Below you'll find net spin moments per atom of 15 crystals of space group P4/mmm, as calculated with PW91 in GPAW 26.7.0. Structures came from an earlier relaxation with PBE. Unlike the other columns, the mean atomic mass follows from the formula alone.

```
crystal     mean atomic mass (u)  net moment per atom (μB)
FePt                         125                      1.64
CeIn5Rh                      117                      0.10
Ni9PdPt2                      85                      0.60
Fe9PdPt2                      83                      2.10
FePd                          81                      1.65
MnPd                          81                      0.00
TiMn2Co4Sb                    64                      1.37
Fe4Co3Ni                      57                      2.12
FeNi                          57                      1.62
Fe13Co3                       56                      2.29
Mn3Fe13                       56                      1.91
AlCo2Cu                       52                      0.32
Al2CoCu                       44                      0.09
Al4CoNiCu2                    44                      0.06
FeNiO2                        37                      1.50
```

Of all entries, Fe13Co3 shows the largest net spin moment per atom, 2.29 μB, and MnPd the smallest, 0.00 μB. In this table, mean atomic mass and net spin moment per atom don't appear to be related in any clear way.